Crystals that contain niobium, with calculated longitudinal speed of sound and Debye temperature

Calculations with r2SCAN in the unnamed plane-wave code gave the longitudinal speed of sound and Debye temperature of the 15 crystals that contain niobium listed here. These calculations gave no evidence on whether all the crystals can be made, and some are known only on paper.

| crystal | structure | longitudinal speed of sound (km/s) | elastic Debye temperature (K) |
|---|---|---|---|
| TaNbSb2 | Imm2 | 4.546 | 276 |
| Nb3AgPtW3 | Pmmm | 4.701 | 266 |
| Nb4W5 | P-3m1 | 5.111 | 333 |
| NbPbO3 | cubic perovskite | 5.383 | 312 |
| TiNbMo2 | P2/m | 5.728 | 347 |
| TaNbMoC2 | R3m | 6.761 | 537 |
| NbV5Ni2 | P-4m2 | 6.771 | 511 |
| Ta2NbCN2 | Amm2 | 6.782 | 566 |
| NbAlMoC | P-6m2 | 7.277 | 590 |
| Nb2SiC | P4/mmm | 7.395 | 579 |
| TaNbC2 | P4/nmm | 7.464 | 654 |
| LaNbSi2O8 | I-4m2 | 7.569 | 547 |
| HfNb2VN4 | P-6m2 | 7.705 | 674 |
| ZrNbC2 | P-3m1 | 8.654 | 756 |
| TiNbCN | P3m1 | 8.784 | 755 |

No crystal in the table exceeded ZrNbC2 in Debye temperature, which came to 756 K, and none fell below Nb3AgPtW3, at 266 K. A higher longitudinal speed of sound mostly went together with a higher Debye temperature. An exception was LaNbSi2O8: its longitudinal speed of sound of 7.569 km/s was higher than the 7.277 km/s of NbAlMoC, yet its Debye temperature, 547 K, was lower than that of NbAlMoC, 590 K. For the 7 crystals that contain carbon, the mean Debye temperature came to 634 K. The remaining crystals averaged 408 K.